Crystals that contain iodine: mean nearest-neighbour distance and band gap

For 11 crystals that contain iodine, we collect here the mean nearest-neighbour distance and band gap as obtained from PBE calculations carried out in GPAW 26.7.0.

```
crystal    structure  mean nearest-neighbour distance (Å)  band gap (eV)
Cu2IN          P-4m2                               2.1511            0.0
Li4ICl3         R-3m                               2.6677            3.2
Li2PdI6       I4/mmm                               2.9720            0.0
LiBiI4          Imma                               3.0613            1.7
Na2LiSbI6       P4/m                               3.0897            0.2
NaCaLaI6        P312                               3.1914            2.8
Na2YAuI6       Fm-3m                               3.2500            1.2
InI         P6_3/mmc                               3.4421            2.1
Cs4PbI6         R-3c                               3.5243            3.4
CsTlI2         P-3m1                               3.6813            2.9
Cs5RbI6         P2/m                               3.9899            3.6
```

Consider NaCaLaI6 and Na2YAuI6: their mean nearest-neighbour distances nearly coincide (3.1914 Å and 3.2500 Å), whereas the band gap is 2.8 eV for the former and 1.2 eV for the latter. On the whole, the band gap is larger where the mean nearest-neighbour distance is larger, although the trend is not strict. Not every pair follows this pattern. Although Na2YAuI6 has a larger mean nearest-neighbour distance than Li4ICl3, 3.2500 Å versus 2.6677 Å, its band gap of 1.2 eV is smaller than that of Li4ICl3, which is 3.2 eV. For the 3 entries that contain caesium, the mean band gap comes to 3.3 eV. The other entries average 1.4 eV.

The calculations leave open whether all of these crystals can be made. Several exist, so far, only on paper.